# Elastic constant C11, elastic constant C12 and density of crystals that contain platinum from calculation

We calculated the elastic constant C11, elastic constant C12 and density of 7 crystals that contain platinum with PBE in SIESTA, and the table collects the results.

```
crystal     structure  C11 (GPa)  C12 (GPa)  density (g/cm³)
PdPt4            R-3m        320        194           18.988
FePt3      Cu3Au type        306        191           17.803
AgPt3      Cu3Au type        240        173           17.965
PtSb2            Pa-3        210         60           10.222
ZrPtSn   half-Heusler        206         99           10.159
TiPt        CsCl type        169        209           12.594
Na4PtO4          I4/m         70         19            4.647
```

- Comparing any two crystals, the one with the higher density usually has the higher elastic constant C11 too.
- The tendency does not hold for AgPt3 and FePt3. Although AgPt3 has the higher density, 17.965 g/cm³ compared with 17.803 g/cm³, its elastic constant C11 of 240 GPa is lower than the 306 GPa of FePt3.
- PdPt4 has the highest density in the table, 18.988 g/cm³, and Na4PtO4 the lowest, 4.647 g/cm³.